# Computed values of surface energy, mean nearest-neighbour distance and band gap for films with (110) faces that contain selenium

The following values of surface energy, mean nearest-neighbour distance and band gap were computed for 18 films with (110) faces that contain selenium. All calculations were performed with PBE in the unnamed plane-wave code.

| crystal | crystal structure | film | surface energy (J/m²) | mean nearest-neighbour distance (Å) | band gap (eV) |
|---|---|---|---|---|---|
| AlCuSe2(110) | I-42d | 4.0 Å | 0.28 | 2.36 | 2.495 |
| NaLuSeS(110) | I4_1md | 11.9 Å | 0.60 | 2.67 | 2.199 |
| AlAgSe2(110) | I-42d | 8.5 Å | 0.31 | 2.43 | 1.690 |
| ZnSe(110) | zinc blende | 14.2 Å | 0.31 | 2.45 | 1.580 |
| MgSe(110) | rock salt | 11.7 Å | 0.68 | 2.63 | 1.193 |
| InCuSe2(110) | I-42d | 4.1 Å | 0.26 | 2.46 | 1.177 |
| SnSe2(110) | I-42d | 13.4 Å | 0.41 | 2.52 | 1.170 |
| PbSe(110) | rock salt | 8.8 Å | 0.25 | 2.88 | 1.153 |
| SnSeS(110) | Imma | 5.4 Å | 0.24 | 2.54 | 0.909 |
| InAgSe2(110) | I-42d | 10.9 Å | 0.27 | 2.60 | 0.909 |
| Pb2SeS(110) | P4mm | 15.3 Å | 0.19 | 2.85 | 0.794 |
| Pb6Te2SeS3(110) | P2/m | 7.6 Å | 0.27 | 2.80 | 0.758 |
| HgSe(110) | zinc blende | 6.6 Å | 0.16 | 2.65 | 0.664 |
| SnPb3Te3Se(110) | P4/mmm | 12.9 Å | 0.08 | 3.02 | 0.606 |
| HfPtSe2S2(110) | Imm2 | 10.6 Å | 0.44 | 2.46 | 0.265 |
| MgZnSe2(110) | P4/mmm | 13.6 Å | 0.23 | 2.64 | 0.000 |
| AgSe(110) | zinc blende | 10.5 Å | 0.24 | 2.54 | 0.000 |
| In2TeSe(110) | P4/mmm | 12.2 Å | 0.13 | 2.92 | 0.000 |

- A tendency can be seen in the table: where the surface energy is higher, the band gap is usually larger too.
- If HfPtSe2S2(110) is compared with InCuSe2(110), the tendency is seen to be reversed. The surface energy of HfPtSe2S2(110) (0.44 J/m²) is higher than that of InCuSe2(110) (0.26 J/m²), whereas its band gap (0.265 eV) is smaller than that of InCuSe2(110) (1.177 eV).
- A mean band gap of 0.455 eV is obtained for the 3 crystals that contain tellurium, and one of 1.080 eV for the rest.